# Log entry: maximum zone-centre phonon frequency without LO shift and mean nearest-neighbour distance of crystals that contain nitrogen

For 11 crystals that contain nitrogen I ran PBE calculations in Quantum ESPRESSO to get the maximum zone-centre phonon frequency without LO shift and mean nearest-neighbour distance. The values are in the table.

```
crystal           max. phonon at Γ, no LO shift (cm⁻¹)  mean nearest-neighbour distance (Å)
In2PN (P-4m2)                                      417                                2.323
GaAlN2 (Pmc2_1)                                    699                                1.919
BeSiN2 (I-42d)                                     869                                1.761
YScN2 (I4_1/amd)                                   474                                2.292
B4PN3 (P-43m)                                     1153                                1.669
Al5GaN6 (R3)                                       702                                1.908
HfN (NiAs type)                                    639                                2.275
GeSnN2 (R3m)                                       759                                1.969
AlGa2P2N (Imm2)                                    503                                2.184
Ti2CN (P-3m1)                                      722                                2.147
RuMoN2 (P-3m1)                                     506                                2.161
```

Where the mean nearest-neighbour distance is larger, the maximum zone-centre phonon frequency without LO shift is usually lower. The rule is not strict. One exception is GeSnN2: its mean nearest-neighbour distance is larger than that of Al5GaN6 (1.969 Å against 1.908 Å), yet its maximum zone-centre phonon frequency without LO shift is higher (759 cm⁻¹ against 702 cm⁻¹). There is one more case of this kind. Although the mean nearest-neighbour distance of Ti2CN (2.147 Å) is larger than that of GaAlN2 (1.919 Å), the maximum zone-centre phonon frequency without LO shift of Ti2CN is higher, 722 cm⁻¹ compared with 699 cm⁻¹ for GaAlN2. Of all rows, In2PN shows the largest mean nearest-neighbour distance, at 2.323 Å. The smallest mean nearest-neighbour distance belongs to B4PN3, at 1.669 Å.